## Poisson's ratio, transverse speed of sound and mean nearest-neighbour distance of crystals with the cubic Laves structure

The table below gives the Poisson's ratio, transverse speed of sound and mean nearest-neighbour distance of 14 crystals with the cubic Laves structure, calculated with PET-OMat-S in UPET 0.3.1.

| crystal | Poisson's ratio | transverse speed of sound (km/s) | mean nearest-neighbour distance (Å) |
|---|---|---|---|
| ThRu2 | 0.4800 | 0.720 | 2.870 |
| ThOs2 | 0.4550 | 1.038 | 2.891 |
| KBi2 | 0.3269 | 1.312 | 3.588 |
| MgAg2 | 0.3770 | 1.617 | 2.922 |
| CaIr2 | 0.3343 | 2.186 | 2.833 |
| HfFe2 | 0.2571 | 2.397 | 2.597 |
| NbOs2 | 0.3595 | 2.405 | 2.732 |
| ScIr2 | 0.3006 | 2.620 | 2.769 |
| CaNi2 | 0.2993 | 2.740 | 2.681 |
| NbRu2 | 0.3491 | 2.836 | 2.700 |
| Co2W | 0.2801 | 2.933 | 2.469 |
| NaNi2 | 0.2545 | 2.997 | 2.604 |
| TiZn2 | 0.2382 | 3.138 | 2.670 |
| NbCo2 | 0.2674 | 3.474 | 2.513 |

On the whole, the transverse speed of sound and the mean nearest-neighbour distance move in opposite directions: a higher transverse speed of sound mostly goes with a smaller mean nearest-neighbour distance. One exception is NbRu2. Its transverse speed of sound of 2.836 km/s is higher than the 2.397 km/s of HfFe2, but its mean nearest-neighbour distance, 2.700 Å, is larger than that of HfFe2, 2.597 Å. KBi2 and ThRu2 likewise depart from the pattern. The transverse speed of sound is higher for KBi2 (1.312 km/s) than for ThRu2 (0.720 km/s), whereas the mean nearest-neighbour distance is larger for KBi2 (3.588 Å) than for ThRu2 (2.870 Å). Among these crystals, KBi2 has the largest mean nearest-neighbour distance (3.588 Å) and Co2W the smallest (2.469 Å).